My calculations with PBEsol in VASP gave the volume per atom and formation energy of the 12 crystals of space group Pm shown in the table. I added the mean atomic mass for comparison. It is taken from the formula and is not an output of the calculations.

```
crystal,volume per atom (Å³),mean atomic mass (u),formation energy (eV/atom)
MgZnCd2Se4,26.193,78.8,-0.74
ZnCd3Se2S2,24.922,78.1,-0.60
MgZn5TeSe3S2,22.763,65.0,-0.72
InAu,21.016,155.9,-0.14
Hf3NiSi4,15.786,88.3,-0.64
Al2Ni2CuAg5,14.717,77.4,0.10
CdPbSe2O6,14.481,57.4,-1.02
CoPdPt6Si8,14.377,97.5,-0.72
Al3GaPN3,12.687,28.0,-0.88
Si2PbN4,12.158,45.6,-0.29
Sc6AlIn3N10,11.341,39.1,-1.29
Al5Ga3N8,10.803,28.5,-1.18
```

When I compared the volume per atom with the mean atomic mass, a larger volume per atom was most of the time linked to a higher mean atomic mass. An example that breaks the pattern is MgZn5TeSe3S2 compared with CoPdPt6Si8. Its volume per atom (22.763 Å³) is larger than that of CoPdPt6Si8 (14.377 Å³), and still its mean atomic mass (65.0 u) is lower than the 97.5 u of CoPdPt6Si8. At the top of the range for volume per atom is MgZnCd2Se4 with 26.193 Å³, and at the bottom is Al5Ga3N8 with 10.803 Å³.